Using GPAW and PBE+D3(BJ), we determined the formation energy, band gap, lattice parameter c and volume per atom of 9 crystals of space group I-42d. The table summarizes these results.

```
crystal	formation energy (eV/atom)	band gap (eV)	c (Å)	volume per atom (Å³)
SiS2	-0.7394	2.873	8.79	21.29
CdGeAs2	-0.0371	0.000	11.32	25.20
SnS2	-0.4368	1.601	10.49	26.34
AlCuS2	-0.8778	1.828	10.46	18.22
CdSiAs2	-0.0743	0.636	10.94	23.77
GaCuS2	-0.6519	0.753	10.57	18.76
CdSnAs2	-0.0732	0.000	12.01	28.15
NaS2	-0.7425	1.891	11.53	21.42
GeS2	-0.4336	2.227	9.30	23.00
```

In general, a larger volume per atom went together with a higher formation energy, although not in every case. One deviation concerned SnS2 and CdSiAs2. Although SnS2 had the larger volume per atom, with 26.34 Å³ against 23.77 Å³, its formation energy (-0.4368 eV/atom) was lower than that of CdSiAs2 (-0.0743 eV/atom). Replacing one element by the next heavier member of its group increased the volume per atom at each step: SiS2 21.29 Å³, GeS2 23.00 Å³, SnS2 26.34 Å³.